### Films with (11-20) faces: mean nearest-neighbour distance and minimum direct gap

Listed here are 14 films with (11-20) faces and their mean nearest-neighbour distance and minimum direct gap, each value calculated by Quantum ESPRESSO with PBEsol.

\begin{tabular}{lrrrr}
\hline
crystal & crystal structure & film & mean nearest-neighbour distance (Å) & minimum direct gap (eV) \\
\hline
CdHgTeSe(11-20) & P3m1 & 4.5 Å & 2.61 & 1.7 \\
In5As2P3(11-20) & R3m & 6.3 Å & 2.55 & 0.8 \\
PdPtTe2(11-20) & R3m & 4.0 Å & 2.55 & 0.4 \\
Ba2CaF6(11-20) & P-3m1 & 6.3 Å & 2.42 & 5.4 \\
AlInP2(11-20) & R3m & 10.0 Å & 2.39 & 1.4 \\
Zn4HgS5(11-20) & R3m & 3.8 Å & 2.26 & 2.3 \\
CsNbF6(11-20) & R-3 & 8.0 Å & 2.04 & 5.6 \\
CsBrF6(11-20) & R-3 & 11.9 Å & 2.04 & 3.9 \\
Ga2AsN(11-20) & P3m1 & 5.4 Å & 2.04 & 1.0 \\
LaGaO3(11-20) & R-3c & 8.3 Å & 2.02 & 2.8 \\
TiSiGeC(11-20) & P3m1 & 5.4 Å & 2.01 & 0.7 \\
Na2TaNbO6(11-20) & R-3 & 5.5 Å & 1.95 & 3.5 \\
TiSiC2(11-20) & P6\_3mc & 4.8 Å & 1.86 & 0.2 \\
BN(11-20) & wurtzite & 6.4 Å & 1.49 & 4.0 \\
\hline
\end{tabular}

Of all entries, CdHgTeSe(11-20) has the largest mean nearest-neighbour distance, 2.61 Å, and BN(11-20) the smallest mean nearest-neighbour distance, 1.49 Å. Sorting by minimum direct gap gives no clear trend in mean nearest-neighbour distance.